# Calculated band gaps of crystals of two elements

Using LDA calculations run in Quantum ESPRESSO, the band gaps were determined for 18 crystals of two elements. The results are shown below. All structures entering these calculations had previously been relaxed with r2SCAN+rVV10. The column for the mean atomic mass requires no calculation, as its values are determined by the chemical formula alone.

| crystal | structure | band gap (eV) | mean atomic mass (u) |
|---|---|---|---|
| B2O3 | R-3c | 4.35 | 14 |
| PbO | P6_3mc | 1.50 | 112 |
| SnO | Cmce | 1.27 | 67 |
| CrBr3 | R-3 | 1.10 | 73 |
| MoSe2 | R3m | 0.85 | 85 |
| MoTe2 | P6_3mc | 0.81 | 117 |
| WTe2 | P6_3/mmc | 0.81 | 146 |
| GeSe | Pnma | 0.76 | 76 |
| NiO2 | CdI2 type | 0.65 | 30 |
| BP | P6_3/mmc | 0.59 | 21 |
| SiGe | P3m1 | 0.38 | 50 |
| FeI2 | CdI2 type | 0.00 | 103 |
| MoSe2 | Pa-3 | 0.00 | 85 |
| SnO | rock salt | 0.00 | 67 |
| NiO2 | I4_1/amd | 0.00 | 30 |
| NiO2 | fluorite | 0.00 | 30 |
| SiC | P3m1 | 0.00 | 20 |
| SnO | P4/nmm | 0.00 | 67 |

Within this set, the band gap of a crystal gives little indication of its mean atomic mass.